Values of change in volume per atom and distance to the site's neighbours are given for 15 sulfur-doped crystals that contain arsenic. All were obtained from r2SCAN calculations performed with VASP.

<table>
<tr><th>crystal</th><th>crystal structure</th><th>defect</th><th>change in volume (%)</th><th>mean distance to neighbours (Å)</th></tr>
<tr><td>InAs</td><td>rock salt</td><td>S-doped, cell of 32 atoms</td><td>-0.4</td><td>2.83</td></tr>
<tr><td>Ca2AsCl</td><td>P3m1</td><td>S-doped, cell of 36 atoms</td><td>-0.6</td><td>2.77</td></tr>
<tr><td>In2SbAs</td><td>I-42d</td><td>S-doped, cell of 32 atoms</td><td>0.4</td><td>2.68</td></tr>
<tr><td>In3SbAsP</td><td>Pm</td><td>S-doped, cell of 24 atoms</td><td>0.4</td><td>2.67</td></tr>
<tr><td>GaIn3As4</td><td>Amm2</td><td>S-doped, cell of 32 atoms</td><td>0.6</td><td>2.66</td></tr>
<tr><td>AlIn2Sb2As</td><td>P3m1</td><td>S-doped, cell of 24 atoms</td><td>-1.7</td><td>2.62</td></tr>
<tr><td>AlIn3As2P2</td><td>Cmm2</td><td>S-doped, cell of 32 atoms</td><td>0.3</td><td>2.60</td></tr>
<tr><td>Ga3CuAs2Te2</td><td>P-4m2</td><td>S-doped, cell of 32 atoms</td><td>0.5</td><td>2.50</td></tr>
<tr><td>PtAs2</td><td>Pa-3</td><td>S-doped, cell of 24 atoms</td><td>0.1</td><td>2.48</td></tr>
<tr><td>AlGa2As3</td><td>Cmc2_1</td><td>S-doped, cell of 24 atoms</td><td>-0.1</td><td>2.47</td></tr>
<tr><td>Al2GaAs3</td><td>P3m1</td><td>S-doped, cell of 24 atoms</td><td>-0.4</td><td>2.47</td></tr>
<tr><td>Al2AsP</td><td>P3m1</td><td>S-doped, cell of 48 atoms</td><td>-0.3</td><td>2.45</td></tr>
<tr><td>Al4AsP3</td><td>Pm</td><td>S-doped, cell of 32 atoms</td><td>-0.1</td><td>2.45</td></tr>
<tr><td>Tl3AsSe3</td><td>R3m</td><td>S-doped, cell of 28 atoms</td><td>-0.6</td><td>2.24</td></tr>
<tr><td>B5As2P3</td><td>Imm2</td><td>S-doped, cell of 30 atoms</td><td>0.0</td><td>2.02</td></tr>
</table>

The change in volume per atom is largest for S-doped GaIn3As4, at 0.6 %, and smallest for S-doped AlIn2Sb2As, at -1.7 %. No clear relation between the change in volume per atom and the distance to the site's neighbours is apparent in the table.